**Calculated volume per atom, formation energy and band gap of crystals that contain calcium**

This table gives volume per atom, formation energy and band gap for 11 crystals that contain calcium, all values calculated with revTPSS in VASP 6.6.1.

| crystal | structure | volume per atom (Å³) | formation energy (eV/atom) | band gap (eV) |
|---|---|---|---|---|
| CaGe2 | CdI2 type | 22.89 | -0.54 | 0.00 |
| Ca3Ag3As2P | P-62m | 20.60 | -0.79 | 0.00 |
| CaSn2Pb | P4/mmm | 27.07 | -0.46 | 0.00 |
| Ca2Bi | I4/mmm | 32.98 | -0.81 | 0.00 |
| CaSnPb2 | P4/mmm | 28.19 | -0.40 | 0.00 |
| CaPb3 | Cu3Au type | 29.25 | -0.36 | 0.00 |
| SrCaMg4Sb4 | C2/m | 29.40 | -0.77 | 0.92 |
| Ca2Ta2O7 | Fd-3m | 13.10 | -3.01 | 2.36 |
| SrCaO2 | P4/mmm | 15.78 | -2.84 | 3.37 |
| CaO | rock salt | 14.06 | -3.02 | 3.71 |
| CaBr2 | fluorite | 30.44 | -2.13 | 4.13 |

The formation energy ranges from -3.02 eV/atom for CaO to -0.36 eV/atom for CaPb3. The band gap broadly runs against the formation energy: crystals whose formation energy is higher mostly have a smaller band gap. Although the formation energy of SrCaMg4Sb4 is higher than that of Ca2Bi (-0.77 eV/atom against -0.81 eV/atom), its band gap is larger (0.92 eV against 0.00 eV). For the 3 crystals that contain oxygen, the mean formation energy is -2.96 eV/atom, against -0.78 eV/atom for the others.